### A computational survey of density, maximum zone-centre phonon frequency without LO shift and formation energy in crystals of space group I-4m2 that contain phosphorus

For 16 crystals of space group I-4m2 that contain phosphorus, the table lists the density, maximum zone-centre phonon frequency without LO shift and formation energy as computed with PET-MAD-S 1.6. I ran all calculations in UPET.

| crystal | density (g/cm³) | max. phonon at Γ, no LO shift (cm⁻¹) | formation energy (eV/atom) |
|---|---|---|---|
| AlB2PN2 | 3.2 | 946.53 | -0.7088 |
| Al3AsP2 | 2.8 | 444.40 | -0.6899 |
| Ga2CuPS2 | 4.3 | 371.88 | -0.6503 |
| Al3As2P | 3.3 | 428.45 | -0.6493 |
| Al2GaAsP2 | 3.4 | 444.63 | -0.6182 |
| MgCuPCl | 3.5 | 405.47 | -0.5870 |
| Al3Ga2As4P | 4.1 | 431.97 | -0.5652 |
| AlIn2As2P | 4.7 | 360.61 | -0.4486 |
| AlGa2SbP2 | 4.2 | 413.07 | -0.4372 |
| GaIn2P3 | 4.6 | 345.17 | -0.4004 |
| GaIn2As2P | 5.2 | 310.46 | -0.3859 |
| AlIn2SbP2 | 4.6 | 383.07 | -0.3660 |
| In5SbAs2P2 | 5.3 | 308.29 | -0.3252 |
| Al2BAs2P | 3.6 | 592.71 | -0.3157 |
| In3Sb2P | 5.4 | 274.60 | -0.2395 |
| GaSb2As2P | 4.9 | 230.89 | 0.2510 |

I observe a tendency for the density to decrease as the maximum zone-centre phonon frequency without LO shift increases, with some exceptions. An exception is found for Al2BAs2P and Al3As2P: the maximum zone-centre phonon frequency without LO shift of Al2BAs2P is higher (592.71 cm⁻¹ against 428.45 cm⁻¹), yet its density is higher (3.6 g/cm³ against 3.3 g/cm³). Among the crystals, 6 contain indium. Their mean density is 5.0 g/cm³, compared with 3.7 g/cm³ for the others. I find the highest density for In3Sb2P and the lowest for Al3AsP2, at 5.4 g/cm³ and 2.8 g/cm³ respectively.